Using UPET at the PET-OMat-S+D3(BJ) level, we obtain the shear modulus, minimum optical phonon frequency and maximum zone-centre phonon frequency without LO shift of 10 crystals of space group Cm, listed in the table.

```
crystal      shear modulus (GPa)  min. optical phonon at Γ (cm⁻¹)  max. phonon at Γ, no LO shift (cm⁻¹)
AlGa4As4P                     41                               63                                 369.2
W4TeSe7                       35                               21                                 300.8
Al2Ga5InSb8                   26                               27                                 317.7
Al2In4SbAs5                   26                               21                                 324.5
Hf2SnSe3S3                    23                               41                                 308.4
Pt2Sn2SeS7                    22                               43                                 337.0
GeSnSb4Te8                    18                               36                                 171.7
Sn4Se7S                       18                               35                                 277.3
GeSnBi4Te8                    17                               25                                 162.5
InSb3Te4Se2                   15                               22                                 174.7
```

The table shows a tendency for the maximum zone-centre phonon frequency without LO shift to increase with the shear modulus. A comparison of W4TeSe7 and Pt2Sn2SeS7 runs against this tendency. W4TeSe7 has the higher shear modulus of the two (35 GPa against 22 GPa), while its maximum zone-centre phonon frequency without LO shift (300.8 cm⁻¹) is lower than that of Pt2Sn2SeS7 (337.0 cm⁻¹). The shear modulus is highest for AlGa4As4P, at 41 GPa, and lowest for InSb3Te4Se2, at 15 GPa.